The change in volume per atom and maximum gap near the Fermi level of 8 point defects in crystals that contain selenium appear in the table that follows. They come from calculations with vdW-DF3-opt1, carried out in Quantum ESPRESSO 7.5.

| crystal | crystal structure | defect | change in volume (%) | max. gap near the Fermi level (eV) |
|---|---|---|---|---|
| BeSe | zinc blende | 12.5% I | 4.392 | 1.7 |
| MgCu2SiSe4 | Pmn2_1 | Ge-doped, cell of 32 atoms | 0.760 | 0.6 |
| ZnCd6Se3S4 | R3m | As-doped, cell of 42 atoms | 0.534 | 0.3 |
| Ga2TeSe2 | I4_1md | Sn-doped, cell of 40 atoms | 0.820 | 0.5 |
| Bi2SeO2 | I4/mmm | In-doped, cell of 25 atoms | -1.239 | 0.7 |
| PbSe | rock salt | Ru-doped, cell of 54 atoms | -1.959 | 0.3 |
| SrCuSeF | P4/nmm | S-doped, cell of 32 atoms | -0.856 | 1.4 |
| MgSe | wurtzite | 6.25% S | -0.938 | 2.6 |

The change in volume per atom is largest for BeSe with 12.5% I (4.392 %) and smallest for Ru-doped PbSe (-1.959 %). No clear tendency links the changes in volume per atom to the maximum gaps near the Fermi level of these crystals.